### Lattice parameter a and density of crystals of the CsCl type

For 16 crystals of the CsCl type, the table reports the lattice parameter a and density, computed at the r2SCAN level in VASP. Mean atomic masses are derived from the formulas and do not depend on the calculations.

```
crystal  a (Å)  mean atomic mass (u)  density (g/cm³)
LiF       2.50                 12.97             2.75
NaF       2.79                 20.99             3.19
KF        3.18                 29.05             3.00
KCl       3.77                 37.27             2.31
NaCr      3.70                 37.49             2.45
NaCu      3.37                 43.27             3.74
CaTi      3.76                 43.97             2.75
LiMo      2.99                 51.45             6.42
InP       3.42                 72.90             6.08
VI        3.68                 88.92             5.99
LiW       2.98                 95.39            11.92
InPd      3.27                110.62            10.49
AlPt      3.06                111.03            12.81
PtGe      3.16                133.86            14.12
HoBi      3.93                186.95            10.23
LuHg      3.62                187.78            13.09
```

Within the table, the lattice parameter a is largest for HoBi, at 3.93 Å, and smallest for LiF, at 2.50 Å. The values of the lattice parameter a and of the density appear unrelated across these crystals. Along the series LiF 2.50 Å, NaF 2.79 Å, KF 3.18 Å, in which one element is replaced by the next one down its group, the lattice parameter a increases at each step. For the 3 crystals that contain fluorine, the lattice parameter a averages 2.82 Å. The other crystals average 3.44 Å. A similar lattice parameter a does not imply a similar density: LiMo (2.99 Å, 6.42 g/cm³) and LiW (2.98 Å, 11.92 g/cm³) are an example.